## Crystals that contain sulfur: mean nearest-neighbour distance and band gap

The mean nearest-neighbour distance and band gap shown for these 10 crystals that contain sulfur come from PBEsol calculations run in VASP. Such calculations leave open whether all of these crystals can be made. Several are known only on paper.

| crystal | structure | mean nearest-neighbour distance (Å) | band gap (eV) |
|---|---|---|---|
| LiZnPS4 | I-4 | 2.1426 | 2.578 |
| NaGaSnS4 | I-4 | 2.3697 | 2.422 |
| Cd4TeS3 | P-43m | 2.5756 | 0.625 |
| Pb2TeS | R3m | 2.8807 | 0.604 |
| BaTiSO2 | P4/mmm | 2.2806 | 0.487 |
| Co4Sb3AsS4 | R3 | 2.3254 | 0.453 |
| LiCuBi2S6 | R3 | 2.4389 | 0.000 |
| La3LuS4 | Pm-3m | 2.8512 | 0.000 |
| PrFeS3 | cubic perovskite | 2.4254 | 0.000 |
| InCo3BiS2 | R-3m | 2.3010 | 0.000 |

Sorting the table by mean nearest-neighbour distance leaves the band gap without a clear pattern.